Crystals of four elements: effective electron mass, minimum direct gap and mean nearest-neighbour distance

The table lists the effective electron mass, minimum direct gap and mean nearest-neighbour distance of 7 crystals of four elements, which we calculate with r2SCAN+rVV10 in the unnamed code.

| crystal | electron mass (mₑ) | minimum direct gap (eV) | mean nearest-neighbour distance (Å) |
|---|---|---|---|
| La2ZrPbO6 (R32) | 1.687 | 2.0 | 2.18 |
| La2ScInO6 (C2/m) | 1.290 | 4.9 | 2.14 |
| La2ScGaO6 (C2/m) | 0.973 | 4.7 | 2.07 |
| La2ScAlO6 (C2/m) | 0.880 | 4.5 | 2.02 |
| ZrAl2PbO6 (R32) | 1.296 | 3.0 | 1.97 |
| SrZrAl2O6 (R32) | 1.400 | 4.0 | 1.95 |
| SiH9C3Cl (P2_1/m) | 0.531 | 6.4 | 1.22 |

A larger minimum direct gap tends to go with a smaller effective electron mass in this set. La2ScInO6 and La2ScAlO6 run against this tendency: La2ScInO6 has the larger minimum direct gap of the two (4.9 eV against 4.5 eV), yet its effective electron mass, 1.290 mₑ, is larger than that of La2ScAlO6, 0.880 mₑ. The minimum direct gap ranges from 2.0 eV for La2ZrPbO6 to 6.4 eV for SiH9C3Cl.